The following table gives calculated lattice parameter c, density and transverse speed of sound for 10 crystals of space group P1 that contain nitrogen. The calculations used PET-MAD-S 1.6 and were carried out in UPET 0.3.1.

| crystal | c (Å) | density (g/cm³) | transverse speed of sound (km/s) |
|---|---|---|---|
| Al2Ga3InAs2N4 | 6.049 | 5.47 | 3.6 |
| Sc4AlGa2BN8 | 6.155 | 4.50 | 4.5 |
| MgZn3Si4N8 | 6.304 | 4.46 | 5.2 |
| Mg4Si3GeN8 | 6.490 | 3.49 | 5.5 |
| CuAsN2 | 6.521 | 5.93 | 2.8 |
| Sc3Ga4InN8 | 6.679 | 5.12 | 3.5 |
| ScGa4In3N8 | 6.698 | 6.11 | 3.4 |
| Al3Ga5P4N4 | 7.023 | 4.18 | 4.2 |
| AlIn5SbAs3PN | 7.178 | 5.41 | 2.4 |
| ZrHf3SiCN2 | 7.288 | 10.20 | 3.1 |

- The table shows an inverse tendency between transverse speed of sound and density. A higher transverse speed of sound mostly comes with a lower density.
- When ScGa4In3N8 and AlIn5SbAs3PN are compared, the tendency is reversed: ScGa4In3N8 has the higher transverse speed of sound, 3.4 km/s against 2.4 km/s, yet its density is higher, 6.11 g/cm³ against 5.41 g/cm³.
- The density spans a range from 3.49 g/cm³ for Mg4Si3GeN8 up to 10.20 g/cm³ for ZrHf3SiCN2.